The following heat capacity at 300 K, minimum direct gap and elastic constant C11 of 10 crystals of space group P6_3/mmc come from calculations I ran in VASP 6.6.1 with PBEsol.

| crystal | isobaric heat capacity at 300 K (J/(K·mol of atoms)) | minimum direct gap (eV) | C11 (GPa) |
|---|---|---|---|
| YCuO2 | 20.32 | 2.721 | 189 |
| AlAgO2 | 18.55 | 2.591 | 303 |
| Li3N | 18.62 | 2.130 | 135 |
| ScAuO2 | 20.13 | 1.921 | 210 |
| Li3As | 21.74 | 1.804 | 93 |
| KNbO2 | 19.97 | 1.503 | 322 |
| KNbS2 | 22.41 | 1.404 | 148 |
| KCuTe | 24.91 | 0.661 | 93 |
| KZnSb | 24.81 | 0.600 | 89 |
| K3P | 25.41 | 0.352 | 27 |

I find the largest value of heat capacity at 300 K for K3P, 25.41 J/(K·mol of atoms), and the smallest for AlAgO2, 18.55 J/(K·mol of atoms). Where the minimum direct gap is larger, the heat capacity at 300 K tends to be lower. YCuO2 goes against this. Its minimum direct gap is larger than that of Li3N (2.721 eV against 2.130 eV), yet its heat capacity at 300 K is higher (20.32 J/(K·mol of atoms) against 18.62 J/(K·mol of atoms)). The 5 crystals that contain potassium have a mean heat capacity at 300 K of 23.50 J/(K·mol of atoms), against 19.87 J/(K·mol of atoms) for the others.